Computed values: elastic constant C13, Poisson's ratio and Drude plasma energy of crystals of space group P4/mmm

Below you will find 18 crystals of space group P4/mmm. Their elastic constant C13, Poisson's ratio and Drude plasma energy were calculated with PBEsol, and the unnamed code was the program used.

\begin{tabular}{lrrr}
\hline
crystal & C13 (GPa) & Poisson's ratio & Drude plasma energy (eV) \\
\hline
HfTiGe2 & 37.27 & 0.35 & 2.477 \\
Y3Zn2Cu & 51.56 & 0.29 & 3.431 \\
Sc2ZnGa & 71.61 & 0.26 & 3.730 \\
Sc2AlGa & 73.88 & 0.30 & 3.600 \\
In2Rh & 80.66 & 0.31 & 6.104 \\
TiTaAl2 & 98.18 & 0.29 & 5.184 \\
TaAl2Cu & 98.74 & 0.25 & 5.048 \\
Ti2GaMo & 104.71 & 0.32 & 4.233 \\
HfTiN2 & 118.68 & 0.24 & 7.970 \\
TiAl2Rh & 120.66 & 0.31 & 4.803 \\
Ti3Cu2W & 131.26 & 0.35 & 4.184 \\
Zn2CuPd & 145.21 & 0.40 & 7.941 \\
TiTaCu2 & 162.76 & 0.40 & 3.898 \\
AlCu2Mo3 & 170.68 & 0.37 & 5.081 \\
AgIr2W & 188.04 & 0.31 & 7.149 \\
NiAgRu2 & 195.40 & 0.34 & 6.417 \\
CuIr2W & 231.19 & 0.29 & 7.314 \\
PtWMo2 & 249.09 & 0.31 & 7.697 \\
\hline
\end{tabular}

As a general pattern, the Drude plasma energy tends to be higher where the elastic constant C13 is higher. Some crystals may not follow it. Looking closely, TiTaCu2 and In2Rh do not fit the pattern. The elastic constant C13 is 162.76 GPa for TiTaCu2 and 80.66 GPa for In2Rh, while the Drude plasma energy is 3.898 eV for TiTaCu2 and 6.104 eV for In2Rh, so the Drude plasma energy of TiTaCu2 is lower. Looking down the column, HfTiN2 has the highest Drude plasma energy in the table (7.970 eV), while HfTiGe2 has the lowest (2.477 eV). Even with almost the same elastic constant C13, 118.68 GPa for HfTiN2 and 120.66 GPa for TiAl2Rh, these two crystals differ clearly in Drude plasma energy, at 7.970 eV and 4.803 eV.